This covers 15 crystals of space group P6_3/mmc. For each one the table gives density and density of states near the Fermi level, calculated with r2SCAN in the unnamed plane-wave code.

| crystal | density (g/cm³) | DOS within 0.2 eV of the Fermi level (states/eV per atom) |
|---|---|---|
| Ti3Sb | 6.3 | 1.32 |
| VP | 5.0 | 0.95 |
| Zr2RuSi | 6.8 | 0.81 |
| Ir3Mo | 19.4 | 0.57 |
| V2GaC | 6.5 | 0.56 |
| Mg2SiPb | 4.8 | 0.49 |
| VMoN2 | 7.8 | 0.44 |
| PaPt3 | 18.8 | 0.42 |
| Zr2S | 5.8 | 0.39 |
| TiP | 4.2 | 0.38 |
| Ti2AlC | 4.0 | 0.32 |
| NbMoN2 | 8.6 | 0.27 |
| TaMoN2 | 12.2 | 0.25 |
| BaPdSe3 | 6.1 | 0.20 |
| Li2AuP | 6.6 | 0.07 |

Ti3Sb has the highest density of states near the Fermi level, at 1.32 states/eV per atom. Li2AuP has the lowest, at 0.07 states/eV per atom. I see no clear link between density of states near the Fermi level and density in this table. The density of states near the Fermi level is almost equal for Ir3Mo (0.57 states/eV per atom) and V2GaC (0.56 states/eV per atom). The density is not. It is 19.4 g/cm³ for Ir3Mo and 6.5 g/cm³ for V2GaC.